For each of 9 crystals of space group I-4m2, the effective hole mass and volume per atom were calculated with PBE in SIESTA and entered in the table below.

```
crystal	hole mass (mₑ)	volume per atom (Å³)
Hf2TiSiO8	4.1	11.733
ZrHf2SiO8	3.7	12.334
Y2AsPO8	3.4	12.951
YTaO4	2.8	15.018
LuTaO4	2.6	14.632
Y2ScInN4	0.4	13.704
B3SbP2	0.3	14.024
ZnCd2Se2S	0.2	26.698
Al2GaSb3	0.1	30.544
```

The volume per atom ranges from 11.733 Å³ for Hf2TiSiO8 to 30.544 Å³ for Al2GaSb3. The effective hole mass and the volume per atom broadly run against each other: crystals whose effective hole mass is larger mostly have a smaller volume per atom. A departure from this is found for YTaO4 and Y2ScInN4. Although the effective hole mass of YTaO4 is larger (2.8 mₑ versus 0.4 mₑ), its volume per atom is larger (15.018 Å³ versus 13.704 Å³).